This table brings together 9 crystals that contain oxygen and reports their transverse speed of sound, elastic constant C12, elastic constant C33 and formation energy, which we compute with MACE-MPA-0 in MACE.

| crystal | structure | transverse speed of sound (km/s) | C12 (GPa) | C33 (GPa) | formation energy (eV/atom) |
|---|---|---|---|---|---|
| Ba2HfTiO6 | P4/mmm | 3.739 | 92 | 290.43 | -3.3645 |
| BaSrZrPbO6 | P4_2/mmc | 3.220 | 98 | 245.20 | -2.5823 |
| BaHfGa2O6 | P4/mmm | 3.096 | 152 | 256.37 | -2.3175 |
| ZrNbPb2O6 | P4/m | 2.474 | 113 | 268.55 | -2.3096 |
| Be3HgO4 | I-42m | 3.234 | 123 | 205.14 | -1.9895 |
| Ca2CuAsO4 | P4/mmm | 3.140 | 144 | 129.02 | -1.8617 |
| LaInTeO | R3m | 1.778 | 59 | 77.60 | -1.8211 |
| LiNbAgBiO6 | R3 | 2.651 | 74 | 139.74 | -1.6297 |
| MgOsO3 | R-3c | 2.443 | 231 | 146.51 | -1.6020 |

The formation energy ranges from -3.3645 eV/atom for Ba2HfTiO6 to -1.6020 eV/atom for MgOsO3. On the whole, the formation energy falls as the elastic constant C33 rises: where the elastic constant C33 is higher, the formation energy is mostly lower. ZrNbPb2O6 and BaSrZrPbO6 run against this trend: ZrNbPb2O6 has the higher elastic constant C33 (268.55 GPa against 245.20 GPa), yet its formation energy is higher, -2.3096 eV/atom against -2.5823 eV/atom. The comparison of MgOsO3 with Ca2CuAsO4 gives a further counterexample. Here MgOsO3 has the higher elastic constant C33 (146.51 GPa against 129.02 GPa), and its formation energy nonetheless is higher (-1.6020 eV/atom against -1.8617 eV/atom). These calculations leave open whether every crystal listed here can be made. Some exist only on paper.